# Table of formation energy, maximum atomic spin moment and mean nearest-neighbour distance for crystals that contain sulfur

Table 1 lists the formation energy, maximum atomic spin moment and mean nearest-neighbour distance of 10 crystals that contain sulfur. I calculated all values with PBEsol in VASP 6.6.1.

\begin{tabular}{lrrrr}
\hline
crystal & structure & formation energy (eV/atom) & max. spin moment of an atom (μB) & mean nearest-neighbour distance (Å) \\
\hline
KVCu3S4 & P-43m & -0.59 & 0.91 & 2.311 \\
Ti3MnS6 & R-3 & -1.34 & 2.81 & 2.372 \\
FeCo3S8 & R-3 & -0.56 & 0.66 & 2.207 \\
TiCrAgS4 & P2/m & -0.85 & 2.64 & 2.412 \\
Ba2Ni2S2OF2 & I4/mmm & -1.93 & 0.19 & 2.368 \\
Eu4Te2SeS & P4/mmm & -1.86 & 6.60 & 3.031 \\
VS2 & Pnnm & -0.87 & 0.93 & 2.312 \\
HfMnCu2S4 & I-42m & -0.74 & 4.03 & 2.305 \\
FeMo4S8 & F-43m & -0.75 & 3.07 & 2.297 \\
Rb2Co3S4 & Fmmm & -0.73 & 0.92 & 2.426 \\
\hline
\end{tabular}

Across this set, the formation energy does not follow the maximum atomic spin moment in any clear way. The maximum atomic spin moment ranges from 0.19 μB for Ba2Ni2S2OF2 to 6.60 μB for Eu4Te2SeS.